For 9 crystals of space group P-62m, the transverse speed of sound, volume per atom, electron mean free path at 300 K and longitudinal speed of sound were computed at the PBEsol level with the unnamed plane-wave code. The values are given in the table.

| crystal | transverse speed of sound (km/s) | volume per atom (Å³) | electron mean free path at 300 K (nm) | longitudinal speed of sound (km/s) |
|---|---|---|---|---|
| ScTi5 | 3.302 | 17.6 | 3 | 6.2 |
| Zr3Al3Cu2Rh | 3.224 | 16.5 | 3 | 6.0 |
| TaW2N3 | 3.553 | 10.2 | 4 | 6.4 |
| TaMo2N3 | 4.140 | 10.2 | 4 | 7.5 |
| Zr3Al3PdIr2 | 2.458 | 17.1 | 4 | 5.1 |
| Zr3Al3Cu2Pd | 3.347 | 16.6 | 5 | 6.0 |
| Zr3Ti3SiGe2 | 3.696 | 17.5 | 6 | 6.4 |
| Cu2Si | 2.224 | 11.9 | 11 | 5.3 |
| Sc3Al3Ga2Pt | 3.673 | 17.3 | 12 | 6.1 |

No clear relation between the transverse speed of sound and the electron mean free path at 300 K was found in this table. The electron mean free path at 300 K of Zr3Ti3SiGe2 (6 nm) and that of Sc3Al3Ga2Pt (12 nm) differed clearly, although their transverse speed of sound was nearly the same, at 3.696 km/s and 3.673 km/s.